Summary of ionisation energy, minimum direct gap and electron affinity for films that contain magnesium

This memo collects calculated ionisation energy, minimum direct gap and electron affinity for 10 films that contain magnesium. The calculations were run with revTPSS in VASP 6.6.1. All calculations used structures that had been relaxed beforehand with r2SCAN.

```json
[
  {"crystal": "MgSe(11-20)", "crystal structure": "wurtzite", "film": "4.2 Å", "ionisation energy (eV)": 6.5, "minimum direct gap (eV)": 3.619, "electron affinity (eV)": 3.0},
  {"crystal": "MgTi2O5(001)", "crystal structure": "Cmcm", "film": "5.0 Å", "ionisation energy (eV)": 5.9, "minimum direct gap (eV)": 3.197, "electron affinity (eV)": 3.0},
  {"crystal": "MgScGaO4(11-20)", "crystal structure": "R3m", "film": "6.6 Å", "ionisation energy (eV)": 5.8, "minimum direct gap (eV)": 3.367, "electron affinity (eV)": 2.4},
  {"crystal": "MgCd2Te2Se(11-20)", "crystal structure": "P3m1", "film": "8.9 Å", "ionisation energy (eV)": 5.6, "minimum direct gap (eV)": 1.955, "electron affinity (eV)": 3.6},
  {"crystal": "MgHgTe2(11-20)", "crystal structure": "R3m", "film": "9.2 Å", "ionisation energy (eV)": 5.4, "minimum direct gap (eV)": 1.467, "electron affinity (eV)": 4.0},
  {"crystal": "Mg4Se3S(11-20)", "crystal structure": "P-6m2", "film": "11.1 Å", "ionisation energy (eV)": 5.4, "minimum direct gap (eV)": 2.545, "electron affinity (eV)": 2.9},
  {"crystal": "MgTe2(110)", "crystal structure": "Pa-3", "film": "9.9 Å", "ionisation energy (eV)": 5.0, "minimum direct gap (eV)": 1.228, "electron affinity (eV)": 3.8},
  {"crystal": "MgSiO3(0001)", "crystal structure": "R-3", "film": "13.7 Å", "ionisation energy (eV)": 4.9, "minimum direct gap (eV)": 4.250, "electron affinity (eV)": 0.8},
  {"crystal": "SrMgSe2(110)", "crystal structure": "P4/mmm", "film": "14.8 Å", "ionisation energy (eV)": 4.5, "minimum direct gap (eV)": 1.259, "electron affinity (eV)": 3.2},
  {"crystal": "Mg3SnPb2Se6(010)", "crystal structure": "C2/m", "film": "18.5 Å", "ionisation energy (eV)": 4.0, "minimum direct gap (eV)": 0.495, "electron affinity (eV)": 3.5}
]
```

In most cases, a larger electron affinity goes together with a smaller minimum direct gap. One exception: MgHgTe2(11-20) has a larger electron affinity than Mg3SnPb2Se6(010) (4.0 eV against 3.5 eV), while the minimum direct gap of MgHgTe2(11-20) is larger (1.467 eV against 0.495 eV).